We calculated the effective hole mass, maximum zone-centre phonon frequency without LO shift, electronic permittivity and effective electron mass of 15 crystals of two elements with LDA, using VASP. The results are collected in the table.

```
crystal             hole mass (mₑ)  max. phonon at Γ, no LO shift (cm⁻¹)  electronic relative permittivity  electron mass (mₑ)
BSb (zinc blende)              0.2                                605.56                              10.9                 0.3
CaF2 (fluorite)                1.8                                343.01                               2.4                 0.6
GeO2 (P4_2/mnm)                1.3                                841.44                               4.3                 0.2
SiC (P6_3mc)                   0.6                                918.04                               7.1                 0.4
SrSe (rock salt)               0.4                                143.74                               5.6                 0.4
AgCl (rock salt)               0.6                                130.58                               5.8                 0.2
SrO (rock salt)                0.8                                219.54                               3.9                 0.5
ZrO2 (fluorite)                0.7                                580.90                               5.8                 0.7
AlAs (wurtzite)                0.3                                362.91                               9.5                 0.3
MgTe (zinc blende)             0.4                                245.22                               5.6                 0.2
BAs (zinc blende)              0.2                                699.16                               9.6                 0.3
MgS (rock salt)                0.5                                254.14                               5.5                 0.3
BN (zinc blende)               0.5                               1065.56                               4.6                 0.4
MgO (P4_2/mnm)                 1.8                                624.42                               2.9                 0.4
GaP (zinc blende)              0.2                                363.88                              10.6                 0.3
```

On the whole, the electronic permittivity tended to be lower where the effective hole mass was larger. An exception to this was found in SiC compared with SrSe: 0.6 mₑ against 0.4 mₑ for the effective hole mass, which is larger for SiC, but 7.1 against 5.6 for the electronic permittivity, which is higher for SiC. Another case that did not fit was ZrO2 compared with MgS. With 0.7 mₑ, ZrO2 had the larger effective hole mass of the two (MgS: 0.5 mₑ). Its electronic permittivity, however, was higher, with 5.8 for ZrO2 and 5.5 for MgS. The 4 crystals that contain oxygen had a mean electronic permittivity of 4.2, the others one of 7.0. BSb came out with the highest electronic permittivity, 10.9, while CaF2 had the lowest electronic permittivity, 2.4.